## Calculated densities of states near the Fermi level for crystals that contain aluminium

For 8 crystals that contain aluminium, we calculated the densities of states near the Fermi level with WC in GPAW 26.7.0, and the results are collected below. The crystal structures were relaxed beforehand with PBEsol. No calculation is needed for the mean atomic mass, which is fixed by the chemical formula.

```json
[
  {"crystal": "V4AlGaB4", "structure": "Cmmm", "DOS within 0.2 eV of the Fermi level (states/eV per atom)": 0.9, "mean atomic mass (u)": 34.4},
  {"crystal": "Cr4AlGaB4", "structure": "Cmmm", "DOS within 0.2 eV of the Fermi level (states/eV per atom)": 0.6, "mean atomic mass (u)": 34.8},
  {"crystal": "Al3Ni2", "structure": "P-3m1", "DOS within 0.2 eV of the Fermi level (states/eV per atom)": 0.3, "mean atomic mass (u)": 39.7},
  {"crystal": "Al2SbP", "structure": "P4/mmm", "DOS within 0.2 eV of the Fermi level (states/eV per atom)": 0.5, "mean atomic mass (u)": 51.7},
  {"crystal": "LaAl3Cu", "structure": "I4mm", "DOS within 0.2 eV of the Fermi level (states/eV per atom)": 0.3, "mean atomic mass (u)": 56.7},
  {"crystal": "Al3Pd2", "structure": "P-3m1", "DOS within 0.2 eV of the Fermi level (states/eV per atom)": 0.2, "mean atomic mass (u)": 58.8},
  {"crystal": "TaAlNi", "structure": "Cmmm", "DOS within 0.2 eV of the Fermi level (states/eV per atom)": 0.8, "mean atomic mass (u)": 88.9},
  {"crystal": "Zr3Ta2Al", "structure": "R32", "DOS within 0.2 eV of the Fermi level (states/eV per atom)": 1.1, "mean atomic mass (u)": 110.4}
]
```

The table shows no clear relationship between the density of states near the Fermi level and the mean atomic mass. Of all the entries, Zr3Ta2Al comes out with the highest density of states near the Fermi level (1.1 states/eV per atom) and Al3Pd2 with the lowest density of states near the Fermi level (0.2 states/eV per atom).